### Computed defect formation energy and gap between filled and empty levels of selected oxygen interstitials

10 oxygen interstitials are listed below with their defect formation energy and gap between filled and empty levels. All values were calculated with r2SCAN in VASP 6.6.1.

```
crystal      crystal structure                            defect  defect formation energy (eV)  gap between filled and empty levels (eV)
Y4Te4SeS                  Imm2  O interstitial, cell of 31 atoms                         -3.94                                     0.948
Si8Ge3Sn                    Cm  O interstitial, cell of 25 atoms                         -2.71                                     0.303
Mg2Cd2TeSe3               Pmm2  O interstitial, cell of 33 atoms                         -1.20                                     1.598
KFeCl4                  P2_1/c  O interstitial, cell of 25 atoms                          0.65                                     1.659
KNbO3                      R3m  O interstitial, cell of 36 atoms                          1.66                                     2.309
ThNa2F6                  P-62m  O interstitial, cell of 28 atoms                          2.42                                     4.247
BPO4                       I-4  O interstitial, cell of 49 atoms                          2.87                                     5.592
SrSiO3        cubic perovskite  O interstitial, cell of 41 atoms                          3.25                                     4.157
GeO2                  P4_2/mnm  O interstitial, cell of 49 atoms                          6.97                                     2.556
MgO                  rock salt  O interstitial, cell of 55 atoms                          8.92                                     5.128
```

Where the gap between filled and empty levels is larger, the defect formation energy is usually higher too. The O interstitial in ThNa2F6 runs against this: its gap between filled and empty levels is larger than that of the O interstitial in GeO2 (4.247 eV against 2.556 eV), yet its defect formation energy is lower (2.42 eV against 6.97 eV). Range of the gap between filled and empty levels: from 0.303 eV for the O interstitial in Si8Ge3Sn to 5.592 eV for the O interstitial in BPO4. Defect energies are for neutral defects and for atoms exchanged with the pure elements.